**Films with (110) faces, calculated band gap, electron affinity and ionisation energy**

The following table contains calculated band gap, electron affinity and ionisation energy for 6 films with (110) faces. The calculations used HSE06@PBE as implemented in GPAW. Before these calculations, the structures had been relaxed with PBE.

| crystal | crystal structure | film | band gap (eV) | electron affinity (eV) | ionisation energy (eV) |
|---|---|---|---|---|---|
| Al2Ga2PN3(110) | Fmm2 | 4.8 Å | 1.808 | 3.468 | 5.28 |
| InAgS2(110) | I-42d | 4.2 Å | 2.985 | 3.888 | 6.87 |
| NaCl(110) | rock salt | 4.0 Å | 5.774 | 1.807 | 7.58 |
| LiCl(110) | rock salt | 20.0 Å | 6.431 | 1.345 | 7.78 |
| SrF2(110) | fluorite | 10.4 Å | 7.423 | 0.830 | 8.25 |
| SiO2(110) | rutile | 12.0 Å | 5.886 | 3.481 | 9.37 |

Crystals with a larger band gap generally have a higher ionisation energy as well. Although LiCl(110) has a larger band gap than SiO2(110) (6.431 eV and 5.886 eV), its ionisation energy of 7.78 eV is lower than the 9.37 eV of SiO2(110).